## Crystals that contain zirconium and their effective electron mass, minimum direct gap and formation energy

The numbers below are calculated, not measured. They give effective electron mass, minimum direct gap and formation energy for 9 crystals that contain zirconium, from PBE runs in VASP.

<table>
<tr><th>crystal</th><th>structure</th><th>electron mass (mₑ)</th><th>minimum direct gap (eV)</th><th>formation energy (eV/atom)</th></tr>
<tr><td>ZrHf2SiO8</td><td>P-4m2</td><td>0.408</td><td>1.71</td><td>−2.9842</td></tr>
<tr><td>Zr2HfTiO8</td><td>I-4</td><td>2.721</td><td>3.45</td><td>−3.3452</td></tr>
<tr><td>Zr2GeO6</td><td>Immm</td><td>0.539</td><td>1.00</td><td>−2.5223</td></tr>
<tr><td>Zr2HfSiO8</td><td>I-42m</td><td>1.536</td><td>4.43</td><td>−3.2779</td></tr>
<tr><td>Sr2ZrPbO6</td><td>Amm2</td><td>0.263</td><td>1.10</td><td>−2.4460</td></tr>
<tr><td>ZrSnPb2O6</td><td>Amm2</td><td>0.462</td><td>2.11</td><td>−1.9467</td></tr>
<tr><td>Zr5SiN8</td><td>R-3m</td><td>0.358</td><td>0.92</td><td>−1.2708</td></tr>
<tr><td>Zr2Si3C5</td><td>P3m1</td><td>0.543</td><td>0.90</td><td>−0.0822</td></tr>
<tr><td>Mg2ZrTiO6</td><td>I4/m</td><td>0.354</td><td>2.52</td><td>−2.7470</td></tr>
</table>

Formation energy and minimum direct gap tend to go opposite ways. Where the formation energy is higher, the minimum direct gap is usually smaller. The trend breaks for ZrSnPb2O6 and Zr2GeO6. Their formation energies are −1.9467 eV/atom and −2.5223 eV/atom, their minimum direct gaps 2.11 eV and 1.00 eV. So ZrSnPb2O6 has the higher formation energy but a larger minimum direct gap. Of all these crystals, Zr2Si3C5 has the highest formation energy and Zr2HfTiO8 the lowest. The values are −0.0822 eV/atom and −3.3452 eV/atom.